## Calculated defect formation energy, outward shift of the neighbours and gap between filled and empty levels for point defects in crystals that contain selenium

Here are 8 point defects in crystals that contain selenium. For each one we give the defect formation energy, outward shift of the neighbours and gap between filled and empty levels, calculated with PBEsol in VASP.

| crystal | crystal structure | defect | defect formation energy (eV) | mean outward shift of neighbours (Å) | gap between filled and empty levels (eV) |
|---|---|---|---|---|---|
| Pb2TeSe | P4mm | Se vacancy, cell of 31 atoms | 2.144 | -0.06 | 0.0 |
| ZnCdSeS | P3m1 | Cd vacancy, cell of 35 atoms | 3.547 | -0.20 | 0.0 |
| AlGaCu2Se4 | I-4 | Ga-on-Al antisite, cell of 32 atoms | 0.575 | 0.02 | 0.4 |
| ZnBeSe2 | R3m | Zn vacancy, cell of 27 atoms | 2.914 | -0.19 | 0.0 |
| Sb4Te5Se | – | Te vacancy (site 1 of 3), sheet, cell of 19 atoms | 1.447 | -0.08 | 0.4 |
| Zn2HgTe2Se | P3m1 | Hg-on-Te antisite (next to 4 Zn), cell of 24 atoms | 2.358 | 0.05 | 0.2 |
| Bi3SbTe3Se3 | – | Te vacancy (next to 4 Bi and 2 Sb), sheet, cell of 19 atoms | 1.805 | -0.13 | 0.0 |
| Bi4Te5Se | – | Te vacancy (site 2 of 3), sheet, cell of 19 atoms | 1.254 | -0.08 | 0.5 |

Of all crystals here, the Cd vacancy in ZnCdSeS has the highest defect formation energy: 3.547 eV. The Ga-on-Al antisite in AlGaCu2Se4 has the lowest defect formation energy: 0.575 eV. The gap between filled and empty levels and the defect formation energy mostly move in opposite directions here. Where the gap between filled and empty levels is larger, the defect formation energy is usually lower.

Take the Hg-on-Te antisite in Zn2HgTe2Se and the Te vacancy in Bi3SbTe3Se3. The gap between filled and empty levels of the Hg-on-Te antisite in Zn2HgTe2Se is larger, 0.2 eV against 0.0 eV. But its defect formation energy is higher, 2.358 eV against 1.805 eV. The 3 crystals that contain zinc have a mean defect formation energy of 2.940 eV. For the others the mean is 1.445 eV. A note on the defects: they carry no charge, and their energies assume atoms are exchanged with the pure elements.